The table lists the volume per atom and net spin moment per atom of 8 crystals of space group Im-3m, calculated with PBE in VASP. Unlike the other columns, the mean atomic mass follows directly from the formula.

| crystal | volume per atom (Å³) | net moment per atom (μB) | mean atomic mass (u) |
|---|---|---|---|
| Zr4Co7Ge6 | 14.41 | 0.0 | 71.4 |
| Fe5Mo3 | 13.03 | 1.2 | 70.9 |
| Y4Ga6FeGe6 | 18.85 | 0.0 | 74.4 |
| Mg4Co7As6 | 13.80 | 0.0 | 56.4 |
| Mn3Fe5 | 11.14 | 1.7 | 55.5 |
| Lu4Ga12Co | 17.99 | 0.0 | 93.9 |
| CoRu7 | 13.92 | 0.6 | 95.8 |
| TiAl3Co4 | 11.96 | 0.1 | 45.6 |

At 18.85 Å³, the volume per atom of Y4Ga6FeGe6 is the largest in the table. That of Mn3Fe5, at 11.14 Å³, is the smallest. A higher mean atomic mass mostly goes with a larger volume per atom. CoRu7 has a higher mean atomic mass than Y4Ga6FeGe6 (95.8 u against 74.4 u). Its volume per atom, at 13.92 Å³, is nevertheless smaller than the 18.85 Å³ of Y4Ga6FeGe6.